## Results for crystals that contain oxygen: band gap, elastic constant C11 and elastic constant C12

Calculations with vdW-DF in SIESTA gave the band gap, elastic constant C11 and elastic constant C12 of 11 crystals that contain oxygen, which are listed in the table.

\begin{tabular}{lrrrr}
\hline
crystal & structure & band gap (eV) & C11 (GPa) & C12 (GPa) \\
\hline
NaReO4 & I4\_1/amd & 3.8 & 41.77 & 8 \\
ZnO & zinc blende & 1.0 & 173.49 & 122 \\
LiTaO3 & R3c & 3.8 & 215.02 & 55 \\
Li2TaNbO6 & R-3 & 2.6 & 253.81 & 46 \\
PbTiO3 & cubic perovskite & 1.7 & 263.90 & 116 \\
PbZrO3 & cubic perovskite & 2.3 & 274.96 & 82 \\
HfPbO3 & cubic perovskite & 2.4 & 285.99 & 88 \\
TaHgO3 & cubic perovskite & 0.0 & 346.47 & 117 \\
TaCdO3 & cubic perovskite & 0.0 & 348.50 & 107 \\
MgTaO3 & cubic perovskite & 0.0 & 354.88 & 98 \\
TaZnO3 & cubic perovskite & 0.0 & 373.86 & 101 \\
\hline
\end{tabular}

TaZnO3 had the highest elastic constant C11, at 373.86 GPa, and NaReO4 the lowest, at 41.77 GPa. In general, the elastic constant C11 was lower where the band gap was larger. HfPbO3 (band gap 2.4 eV, elastic constant C11 285.99 GPa) and ZnO (band gap 1.0 eV, elastic constant C11 173.49 GPa) did not fit: the crystal with the larger band gap had the higher elastic constant C11. Averaged over the 6 crystals that contain tantalum, the elastic constant C11 was 315.42 GPa, against 208.02 GPa for the rest.